The table lists 9 films with (311) faces with their surface energy and mean nearest-neighbour distance. Every value comes from my MEAM calculations in LAMMPS.

| crystal | crystal structure | film | surface energy (J/m²) | mean nearest-neighbour distance (Å) |
|---|---|---|---|---|
| AlNi3(311) | Cu3Au type | 5.3 Å | 2.085 | 2.46 |
| Rh(311) | fcc | 3.4 Å | 2.664 | 2.69 |
| Cu3Pd(311) | Cu3Au type | 5.5 Å | 1.545 | 2.49 |
| Pt(311) | fcc | 4.7 Å | 2.063 | 2.59 |
| Pd(311) | fcc | 8.2 Å | 1.732 | 2.69 |
| Fe3Pt(311) | Cu3Au type | 4.4 Å | 2.695 | 2.52 |
| V(311) | bcc | 4.1 Å | 2.514 | 2.21 |
| MnNi3(311) | Cu3Au type | 5.3 Å | 1.933 | 2.45 |
| Co(311) | fcc | 13.8 Å | 2.287 | 2.45 |

I looked for a trend between surface energy and mean nearest-neighbour distance, but the values look scattered. The surface energy ranges from 1.545 J/m² for Cu3Pd(311) up to 2.695 J/m² for Fe3Pt(311).